We calculated the net spin moments per atom of 12 crystals that contain oxygen with r2SCAN+SOC, running the calculations in VASP. The table gathers the results. The structures used here were relaxed beforehand with PBEsol, another method. The mean atomic mass in the table is not a result of the calculations. It follows directly from the chemical formula.

| crystal | structure | mean atomic mass (u) | net moment per atom (μB) |
|---|---|---|---|
| VSnO2 | R-3m | 50.41 | 0.473 |
| FeO | I4/mmm | 35.92 | 0.000 |
| Gd2O3 | P-3m1 | 72.50 | 2.790 |
| VPbO2 | R-3m | 72.53 | 0.452 |
| Gd2CuO4 | I4/mmm | 63.15 | 1.980 |
| CeCu2BiSe2O2 | P4mm | 83.27 | 0.110 |
| NiO | R-3m | 37.35 | 0.000 |
| NdCu2BiSe2O2 | P4mm | 83.78 | 0.376 |
| GdLuO3 | P3m1 | 76.04 | 1.395 |
| VCuO2 | P6_3/mmc | 36.62 | 0.473 |
| GdNbO4 | I4_1/a | 52.36 | 1.163 |
| Pr2SeO2 | P-3m1 | 78.56 | 0.794 |

For mean atomic mass and net spin moment per atom, this table shows no clear relation. Averaged over the 4 crystals that contain gadolinium, the net spin moment per atom is 1.832 μB, compared with 0.335 μB for the remaining crystals. For Gd2O3, the mean atomic mass is 72.50 u and the net spin moment per atom is 2.790 μB. For VPbO2, the mean atomic mass is 72.53 u, close to that of Gd2O3, but the net spin moment per atom is 0.452 μB.